# Mean nearest-neighbour distance and formation energy of crystals that contain nitrogen

For 14 crystals that contain nitrogen, the mean nearest-neighbour distance and formation energy were calculated with SCAN, using VASP. The values are given in the table below. Unlike the other columns, the mean atomic mass was not calculated but derived from the formula.

| crystal | mean nearest-neighbour distance (Å) | mean atomic mass (u) | formation energy (eV/atom) |
|---|---|---|---|
| In5As2N3 (I-4m2) | 2.293 | 76.60 | 0.008 |
| ZrHfN2 (P-6m2) | 2.263 | 74.43 | -1.953 |
| NbN (rock salt) | 2.203 | 53.46 | -0.980 |
| MoN (WC type) | 2.178 | 54.98 | -0.403 |
| Hf2TiRuN4 (Pmmm) | 2.173 | 70.24 | -1.377 |
| YIn5N6 (P31m) | 2.168 | 62.25 | -0.376 |
| Y2AlInN4 (P-4m2) | 2.119 | 46.96 | -1.174 |
| NbVCN (P3m1) | 2.111 | 42.47 | -0.849 |
| Nb5VN6 (P-6) | 2.067 | 49.96 | -1.315 |
| Ga2In2AsN3 (Pm) | 2.056 | 60.75 | -0.189 |
| GaAlN2 (R-3m) | 2.049 | 31.18 | -0.828 |
| AlN (P6_3/mmc) | 1.898 | 20.49 | -1.603 |
| Si2GeN4 (spinel) | 1.870 | 26.40 | -0.862 |
| InBPN (P3m1) | 1.818 | 42.65 | -0.248 |

Crystals with a higher mean atomic mass mostly have a larger mean nearest-neighbour distance as well. This does not hold for YIn5N6 and NbN. The mean atomic mass of YIn5N6 is higher (62.25 u against 53.46 u), but its mean nearest-neighbour distance is smaller (2.168 Å against 2.203 Å). Of the crystals listed, In5As2N3 has the largest mean nearest-neighbour distance, at 2.293 Å, and InBPN the smallest, at 1.818 Å.